### Sheets that contain selenium: calculated electron affinity, ionisation energy and minimum direct gap

For 9 sheets that contain selenium, the table reports electron affinity, ionisation energy and minimum direct gap. All entries come from rev-vdW-DF2 calculations run in CP2K 2026.2. Structures used here were relaxed beforehand with PBE+D3(BJ).

```
crystal,form,electron affinity (eV),ionisation energy (eV),minimum direct gap (eV)
BiSbTe2Se,2 layers,4.5,5.01,0.536
WMoSe4,single layer,3.7,5.24,1.553
ReSeS,single layer,4.0,5.39,1.377
In3Se2S,2 layers,4.8,5.83,1.115
Bi5SbTe8Se,2 layers,4.5,4.96,0.496
InSe,single layer,4.5,6.16,1.693
GaSe,4 layers,4.4,5.33,0.988
SrSbSe3,2 layers,4.8,6.10,1.601
As2Se3,2 layers,4.5,5.30,0.803
```

At 6.16 eV, the ionisation energy of InSe is the highest listed. Bi5SbTe8Se sits at the other end with 4.96 eV. Across the table, ionisation energy mostly increases along with minimum direct gap, so a larger minimum direct gap tends to mean a higher ionisation energy. WMoSe4 and In3Se2S run against this tendency: WMoSe4 has the larger minimum direct gap of the two (1.553 eV against 1.115 eV), yet its ionisation energy is lower (5.24 eV against 5.83 eV).